**Overview of the calculated volume per atom and density of elemental crystals**

For 16 elemental crystals, the volume per atom and density were calculated with revPBE using VASP, and the results are given in the table.

```
crystal        volume per atom (Å³)  density (g/cm³)
Te (R-3m)                      33.5             6.33
Pb (P6_3/mmc)                  32.9            10.47
Sb (R-3m)                      32.8             6.16
Sn (Immm)                      28.6             6.88
Sn (bcc)                       28.2             6.99
Ge (P4/mmm)                    24.7             4.88
Se (Pm-3n)                     21.3             6.16
As (P6_3/mmc)                  19.6             6.35
Au (hcp)                       18.4            17.81
Mo (Pm-3m)                     17.9             8.91
Be (diamond)                   15.0             1.00
Cu (hcp)                       12.4             8.54
Cr (P6_3/mmc)                  12.1             7.17
Co (bcc)                       10.7             9.11
B (P4/mmm)                      8.8             2.04
B (bcc)                         6.2             2.89
```

The largest volume per atom in the table is found for Te (33.5 Å³), and the smallest volume per atom for B (bcc) (6.2 Å³). When the crystals are compared by volume per atom, no consistent pattern in the density emerges. The density is given by the mean atomic mass divided by the volume per atom. With the mass in u and the volume in Å³, the quotient is multiplied by 1.6605 to obtain g/cm³.